### Effective electron mass and band gap of crystals that contain silicon: calculated values

Scope: 9 crystals that contain silicon. Quantities: effective electron mass and band gap. Method: GFN1-xTB, run in tblite. The geometries used here come from an earlier relaxation with r2SCAN. No calculation is needed for the mean atomic mass, which follows from the formula.

```json
[
  {"crystal": "ZrSi7C8", "structure": "P3m1", "electron mass (mₑ)": 1.7, "mean atomic mass (u)": 24, "band gap (eV)": 0.884},
  {"crystal": "Si7PbC8", "structure": "P3m1", "electron mass (mₑ)": 0.6, "mean atomic mass (u)": 31, "band gap (eV)": 1.508},
  {"crystal": "Si7SnC8", "structure": "P3m1", "electron mass (mₑ)": 0.8, "mean atomic mass (u)": 26, "band gap (eV)": 1.926},
  {"crystal": "Si6SnC7", "structure": "R3m", "electron mass (mₑ)": 0.8, "mean atomic mass (u)": 27, "band gap (eV)": 1.984},
  {"crystal": "Si4GeC5", "structure": "Imm2", "electron mass (mₑ)": 0.4, "mean atomic mass (u)": 25, "band gap (eV)": 2.020},
  {"crystal": "Si7GeC8", "structure": "R3m", "electron mass (mₑ)": 0.6, "mean atomic mass (u)": 23, "band gap (eV)": 2.101},
  {"crystal": "SiC", "structure": "R3m", "electron mass (mₑ)": 0.6, "mean atomic mass (u)": 20, "band gap (eV)": 2.268},
  {"crystal": "SiC", "structure": "P6_3mc", "electron mass (mₑ)": 0.6, "mean atomic mass (u)": 20, "band gap (eV)": 2.280},
  {"crystal": "Si7GeC8", "structure": "P3m1", "electron mass (mₑ)": 0.5, "mean atomic mass (u)": 23, "band gap (eV)": 2.385}
]
```

The band gap and the mean atomic mass tend to move in opposite directions. Where the band gap is larger, the mean atomic mass is mostly lower. One exception is Si6SnC7 against ZrSi7C8: Si6SnC7 has the larger band gap (1.984 eV against 0.884 eV), yet its mean atomic mass is higher (27 u against 24 u). The band gap decreases steadily down the group in the series Si7GeC8 (P3m1) 2.385 eV, Si7SnC8 1.926 eV, Si7PbC8 1.508 eV.